### Elastic constant C12 and volume per atom for a set of crystals that contain vanadium

We computed the elastic constant C12 and volume per atom of 15 crystals that contain vanadium with PET-OMat-S in UPET. The values are listed below.

<table>
<tr><th>crystal</th><th>C12 (GPa)</th><th>volume per atom (Å³)</th></tr>
<tr><td>Ti4VC5 (R-3m)</td><td>137.2</td><td>9.937</td></tr>
<tr><td>TaVP2 (P4/mmm)</td><td>192.6</td><td>15.563</td></tr>
<tr><td>Ta3V3N4 (P4mm)</td><td>255.9</td><td>11.138</td></tr>
<tr><td>Ba2VBiO6 (I4/m)</td><td>92.6</td><td>15.232</td></tr>
<tr><td>V3MoC2 (P-3m1)</td><td>116.0</td><td>11.361</td></tr>
<tr><td>Nb2VCN2 (I4/mmm)</td><td>270.7</td><td>10.646</td></tr>
<tr><td>VGeO4 (I4_1md)</td><td>24.5</td><td>10.011</td></tr>
<tr><td>Ta4VC5 (R-3m)</td><td>180.4</td><td>10.813</td></tr>
<tr><td>V2Cu3Ir3 (P-4m2)</td><td>188.0</td><td>13.219</td></tr>
<tr><td>TaV5N6 (P-6m2)</td><td>161.6</td><td>9.040</td></tr>
<tr><td>VMoN2 (P312)</td><td>186.5</td><td>9.422</td></tr>
<tr><td>VAlC2 (P6_3mc)</td><td>159.9</td><td>11.819</td></tr>
<tr><td>VN (WC type)</td><td>155.0</td><td>8.612</td></tr>
<tr><td>VSi2BiO8 (I-4m2)</td><td>43.6</td><td>11.373</td></tr>
<tr><td>VN (rock salt)</td><td>138.0</td><td>8.777</td></tr>
</table>

Knowing the elastic constant C12 of a crystal in this set tells one little about its volume per atom.